### Computed density, formation energy, band gap and mean nearest-neighbour distance of selected crystals that contain caesium

For 6 crystals that contain caesium, the table reports the density, formation energy, band gap and mean nearest-neighbour distance, computed at the MS2 level in GPAW.

| crystal | structure | density (g/cm³) | formation energy (eV/atom) | band gap (eV) | mean nearest-neighbour distance (Å) |
|---|---|---|---|---|---|
| Cs2SiF6 | Fm-3m | 3.843 | -3.0697 | 7.745 | 2.042 |
| Cs4IBr3 | Im-3m | 4.333 | -1.8881 | 4.895 | 3.824 |
| Cs4I3Br | Im-3m | 4.340 | -1.7904 | 4.626 | 3.950 |
| CsLi3S2 | P-3m1 | 1.845 | -1.1123 | 3.113 | 2.498 |
| CsClO3 | R3m | 3.567 | -0.6843 | 5.782 | 1.857 |
| CsCu3S2 | P-3m1 | 3.947 | -0.4914 | 1.620 | 2.406 |

The density ranges from 1.845 g/cm³ for CsLi3S2 to 4.340 g/cm³ for Cs4I3Br. In general, a larger mean nearest-neighbour distance is accompanied by a higher density, with some exceptions. CsLi3S2 and Cs2SiF6 run against the tendency: with a mean nearest-neighbour distance of 2.498 Å against 2.042 Å, CsLi3S2 has the larger mean nearest-neighbour distance, whereas its density, 1.845 g/cm³ against 3.843 g/cm³, is lower.